Worked example: net spin moment per atom, degree of spin polarisation near the Fermi level and density of states near the Fermi level for crystals that contain iron

The net spin moment per atom, degree of spin polarisation near the Fermi level and density of states near the Fermi level of 9 crystals that contain iron are given below. These values come from calculations with LDA in SIESTA. All crystal structures had been optimized with PBEsol before the calculations.

```
crystal     structure  net moment per atom (μB)  degree of spin polarisation (%)  DOS within 0.2 eV of the Fermi level (states/eV per atom)
Fe2CoNi4Pd       Pmmm                      1.27                            57.93                                                      0.741
FePtB            Ima2                      0.76                            47.10                                                      0.767
MnFe4            Fmmm                      1.82                            40.60                                                      1.077
Fe5Co3          Im-3m                      2.27                            36.33                                                      0.560
MnFeNi4Pd2     P4/mmm                      1.19                            35.59                                                      0.757
Ga2FeCo          P2_1                      0.53                            29.74                                                      0.964
MnFe3Co2        P-3m1                      2.04                            19.22                                                      1.143
Fe4Ni            Fmmm                      1.87                            11.28                                                      1.097
Fe4Co            Fmmm                      2.14                             3.04                                                      1.101
```

The density of states near the Fermi level and the degree of spin polarisation near the Fermi level are roughly opposed here. A higher density of states near the Fermi level generally comes with a lower degree of spin polarisation near the Fermi level. FePtB and Fe5Co3 run against this tendency. Although FePtB has the higher density of states near the Fermi level (0.767 states/eV per atom, compared with 0.560 states/eV per atom for Fe5Co3), its degree of spin polarisation near the Fermi level of 47.10 % is higher than the 36.33 % of Fe5Co3.